**Computed surface energy and mean nearest-neighbour distance of selected films that contain selenium**

Calculations with PET-OMAD-S in UPET provided the surface energy and mean nearest-neighbour distance of the 7 films that contain selenium in the table.

| crystal | crystal structure | film | surface energy (J/m²) | mean nearest-neighbour distance (Å) |
|---|---|---|---|---|
| SnSe(110) | rock salt | 8.4 Å | 0.30 | 2.7815 |
| GaAuTeSe(11-20) | R3m | 6.4 Å | 0.15 | 2.4630 |
| Zn2Cd3Se3S2(010) | Cm | 4.2 Å | 0.32 | 2.3592 |
| GaCuSe2(110) | I-42d | 8.1 Å | 0.39 | 2.3496 |
| ZnCd3Se2S2(010) | Cm | 8.3 Å | 0.33 | 2.4199 |
| RuPSe(010) | P2_1/c | 11.8 Å | 1.31 | 2.3282 |
| ZnHgSeS(11-20) | R3m | 6.0 Å | 0.25 | 2.3757 |

For most pairs of crystals in the table, the one with the larger mean nearest-neighbour distance has the lower surface energy. Compared with GaAuTeSe(11-20), SnSe(110) has a larger mean nearest-neighbour distance (2.7815 Å against 2.4630 Å) and nevertheless a higher surface energy (0.30 J/m² against 0.15 J/m²).